Crystals of space group F-43m that contain oxygen: longitudinal speed of sound and lattice parameter a

This page collects longitudinal speed of sound and lattice parameter a for 9 crystals of space group F-43m that contain oxygen. All values come from PBEsol calculations in GPAW.

```
crystal     longitudinal speed of sound (km/s)  a (Å)
BaSrZrTiO6                                 7.3  8.088
KBaNbPbO6                                  6.2  8.264
Mg4ZrSnO8                                  7.2  8.603
HfGeO4                                     6.1  8.514
Na4WMoO8                                   4.7  9.093
ZnIn4CdO8                                  5.6  9.056
BaSrZnTeO6                                 5.9  8.026
TiSiO4                                     9.0  7.929
SnSiO4                                     7.3  8.141
```

For longitudinal speed of sound, the values run between 4.7 km/s for Na4WMoO8 and 9.0 km/s for TiSiO4. The table shows a tendency for longitudinal speed of sound to fall where lattice parameter a rises. One departure is seen for Mg4ZrSnO8, whose lattice parameter a of 8.603 Å is larger than the 8.026 Å of BaSrZnTeO6, while its longitudinal speed of sound of 7.2 km/s is higher than the 5.9 km/s of BaSrZnTeO6.